For 7 crystals of space group Cm, the band gap and effective electron mass were calculated in VASP at the PBE+D4 level and are listed below. The crystal structures had been relaxed with PBE before these calculations. The column for mean atomic mass follows from each formula and is not an output of the calculations.

```
crystal     band gap (eV)  mean atomic mass (u)  electron mass (mₑ)
Hg4B3SbO10            1.4                    62               1.124
Zn4CdO5               0.3                    45               0.073
Cd4B3SbO10            1.8                    42               0.905
Mg3ZnCdO5             1.6                    33               0.274
Zn4B3SbO10            2.3                    32               0.935
Mg4CdO5               1.9                    29               0.313
Ca4B3SbO10            2.9                    26               0.890
```

At the top of the band gap range sits Ca4B3SbO10 with 2.9 eV. At the bottom is Zn4CdO5 with 0.3 eV. Where band gap is larger, mean atomic mass is usually lower. Compare Hg4B3SbO10 with Zn4CdO5. The band gap of Hg4B3SbO10 is larger (1.4 eV against 0.3 eV), yet its mean atomic mass (62 u) is higher than that of Zn4CdO5 (45 u). Mean band gap: 2.1 eV for the 4 crystals that contain boron, 1.3 eV for all others. Band gap decreases at every step of the series Zn4B3SbO10 2.3 eV, Cd4B3SbO10 1.8 eV, Hg4B3SbO10 1.4 eV, where a single element moves down its group.